Summary of density and mean nearest-neighbour distance across crystals of space group R3m that contain arsenic

Calculated density and mean nearest-neighbour distance for 7 crystals of space group R3m that contain arsenic are tabulated here. Method: PET-MAD-S 1.6, program: UPET.

| crystal | density (g/cm³) | mean nearest-neighbour distance (Å) |
|---|---|---|
| Al3GaAs3P | 3.79 | 2.4247 |
| AlGa4As3N2 | 5.26 | 2.1649 |
| GaInAs2 | 5.41 | 2.5033 |
| Ga5Sb3As2 | 5.42 | 2.5352 |
| Cu4SnAs10 | 5.48 | 2.3848 |
| MgPtAs2 | 6.38 | 2.4413 |
| MgIrAs2 | 6.51 | 2.4014 |

In this set, the density does not follow the mean nearest-neighbour distance in any clear way. The mean nearest-neighbour distance ranges from 2.1649 Å for AlGa4As3N2 to 2.5352 Å for Ga5Sb3As2.